### Table of substitution energy, change in volume per atom and distance to the site's neighbours for zinc-doped crystals

The table lists substitution energy, change in volume per atom and distance to the site's neighbours for 15 zinc-doped crystals, all calculated with PBEsol in VASP 6.6.1.

```json
[
  {"crystal": "Ti3Au", "crystal structure": "Pm-3n", "defect": "Zn-doped, cell of 32 atoms", "substitution energy (eV)": 1.1, "change in volume (%)": -0.3, "mean distance to neighbours (Å)": 2.8121},
  {"crystal": "Li2Ta2PbO7", "crystal structure": "I4/mmm", "defect": "Zn-doped, cell of 24 atoms", "substitution energy (eV)": 2.8, "change in volume (%)": 0.6, "mean distance to neighbours (Å)": 2.0093},
  {"crystal": "Ta3Al5", "crystal structure": "P4/mmm", "defect": "Zn-doped, cell of 32 atoms", "substitution energy (eV)": 0.0, "change in volume (%)": -0.3, "mean distance to neighbours (Å)": 2.8278},
  {"crystal": "NbAl6W", "crystal structure": "Cmmm", "defect": "Zn-doped, cell of 32 atoms", "substitution energy (eV)": -0.2, "change in volume (%)": -0.3, "mean distance to neighbours (Å)": 2.7845},
  {"crystal": "In3Bi3S8", "crystal structure": "R-3m", "defect": "Zn-doped, cell of 28 atoms", "substitution energy (eV)": -0.1, "change in volume (%)": -2.4, "mean distance to neighbours (Å)": 2.5763},
  {"crystal": "Al2AsP", "crystal structure": "R3m", "defect": "Zn-doped, +4.5% biaxial strain in the (0001) plane, cell of 28 atoms", "substitution energy (eV)": 1.4, "change in volume (%)": -0.7, "mean distance to neighbours (Å)": 2.4677},
  {"crystal": "In2SbAs", "crystal structure": "R3m", "defect": "Zn-doped, cell of 28 atoms", "substitution energy (eV)": 0.4, "change in volume (%)": -2.1, "mean distance to neighbours (Å)": 2.5463},
  {"crystal": "MgO", "crystal structure": "rock salt", "defect": "Zn-doped, cell of 32 atoms", "substitution energy (eV)": 2.8, "change in volume (%)": 0.3, "mean distance to neighbours (Å)": 2.1316},
  {"crystal": "Al3InSb3As", "crystal structure": "R3m", "defect": "Zn-doped, cell of 32 atoms", "substitution energy (eV)": 0.1, "change in volume (%)": -1.8, "mean distance to neighbours (Å)": 2.5897},
  {"crystal": "In3SbAs2", "crystal structure": "Cm", "defect": "Zn-doped, cell of 24 atoms", "substitution energy (eV)": 0.3, "change in volume (%)": -2.3, "mean distance to neighbours (Å)": 2.5476},
  {"crystal": "Li5Al4", "crystal structure": "P-3m1", "defect": "Zn-doped, cell of 36 atoms", "substitution energy (eV)": -0.1, "change in volume (%)": -0.7, "mean distance to neighbours (Å)": 2.8741},
  {"crystal": "Al3Ni", "crystal structure": "Pmmm", "defect": "Zn-doped, cell of 32 atoms", "substitution energy (eV)": 0.0, "change in volume (%)": -0.6, "mean distance to neighbours (Å)": 2.7255},
  {"crystal": "Al2GaAsP2", "crystal structure": "P3m1", "defect": "Zn-doped, cell of 24 atoms", "substitution energy (eV)": 1.2, "change in volume (%)": -0.5, "mean distance to neighbours (Å)": 2.3991},
  {"crystal": "CoNiSi4", "crystal structure": "P4/mmm", "defect": "Zn-doped, cell of 24 atoms", "substitution energy (eV)": 3.7, "change in volume (%)": 3.7, "mean distance to neighbours (Å)": 2.4463},
  {"crystal": "AlInAsP", "crystal structure": "P3m1", "defect": "Zn-doped, cell of 36 atoms", "substitution energy (eV)": 1.1, "change in volume (%)": -0.4, "mean distance to neighbours (Å)": 2.4418}
]
```

On the whole, a higher substitution energy went with a smaller distance to the site's neighbours in this table. Zn-doped Ti3Au and Zn-doped In3Bi3S8 did not fit the tendency. Zn-doped Ti3Au had the higher substitution energy, 1.1 eV against −0.1 eV, and still the larger distance to the site's neighbours, 2.8121 Å against 2.5763 Å. The substitution energy ranged from −0.2 eV for Zn-doped NbAl6W to 3.7 eV for Zn-doped CoNiSi4. The energies listed are for neutral defects, where atoms were exchanged with the pure elements.